Listed here are 12 crystals of space group I4/mmm together with their elastic constant C11 and elastic constant C44, as calculated in SevenNet 0.13.0 at the SevenNet-0 level.

| crystal | C11 (GPa) | C44 (GPa) |
|---|---|---|
| Ti3Cu2 | 141.7 | 63.95 |
| Co2PdSi6 | 160.5 | 13.32 |
| WGe2 | 199.5 | 34.57 |
| Na2Li2I2O | 44.0 | 8.38 |
| ThOs2Ge2 | 185.7 | 15.25 |
| Ba4SrO5 | 110.5 | 31.75 |
| Al8Co | 81.3 | 5.94 |
| ZrAl8Co4 | 238.7 | 35.40 |
| CrBe12 | 281.5 | 52.53 |
| Zr3Hf2N5 | 394.1 | 73.91 |
| Ce2InO2 | 120.3 | 37.44 |
| Hf2Nb3N5 | 401.6 | 68.29 |

As a rule, though not always, a higher elastic constant C44 comes with a higher elastic constant C11. The tendency does not hold for Ti3Cu2 and WGe2. Although Ti3Cu2 has a higher elastic constant C44 (63.95 GPa, against 34.57 GPa for WGe2), its elastic constant C11 of 141.7 GPa is lower than the 199.5 GPa of WGe2. Among the 3 crystals that contain cobalt, the elastic constant C44 averages 18.22 GPa. Among the remaining crystals it averages 42.90 GPa.